**Crystals of space group P3 that contain oxygen: effective hole mass, lattice parameter a and effective electron mass**

We compute the effective hole mass, lattice parameter a and effective electron mass of 10 crystals of space group P3 that contain oxygen with PBEsol, using VASP 6.6.1, and collect the results in the table.

```
crystal	hole mass (mₑ)	a (Å)	electron mass (mₑ)
KNaTeO3	1.827	6.0266	1.36
K3NaTeSeO6	1.947	6.0510	1.33
CsRbSn2Pb2O7	3.686	6.1715	0.92
Zr2SiGeO8	2.198	5.8611	0.79
Si3GeO8	1.886	5.0820	0.62
HfSi3O8	1.536	5.3055	0.62
SiGe2SnO8	2.707	5.2266	0.52
SiGeSn2O8	3.252	5.3579	0.50
Ba2SrSi6N2O12	1.979	7.4822	0.47
MgZn4CdO6	0.484	5.7240	0.16
```

Sorting by the effective electron mass leaves the lattice parameter a without any clear pattern. Ba2SrSi6N2O12 shows the largest lattice parameter a in the table (7.4822 Å), while Si3GeO8 shows the smallest (5.0820 Å). Splitting the table, we find a mean lattice parameter a of 5.3819 Å for the 4 crystals that contain germanium and of 6.1268 Å for all others.